We worked through 9 crystals of space group P4/mbm that contain silicon in VASP, computing the lattice parameter c and bulk modulus of each with PBEsol, and the results went into the table below.

| crystal | c (Å) | bulk modulus (GPa) |
|---|---|---|
| Ti2IrSi2 | 3.871 | 195.4 |
| Ti2PtSi2 | 3.793 | 182.7 |
| Ti2RuSi2 | 3.778 | 185.9 |
| Ti2PdSi2 | 3.753 | 169.5 |
| Zr2TiSi2 | 3.714 | 146.6 |
| TiTa2Si2 | 3.478 | 205.4 |
| TiNb2Si2 | 3.467 | 193.7 |
| Ti2WSi2 | 3.417 | 192.9 |
| Ti2TaSi2 | 3.364 | 177.0 |

Put side by side, lattice parameter c and bulk modulus showed no clear relation for these crystals.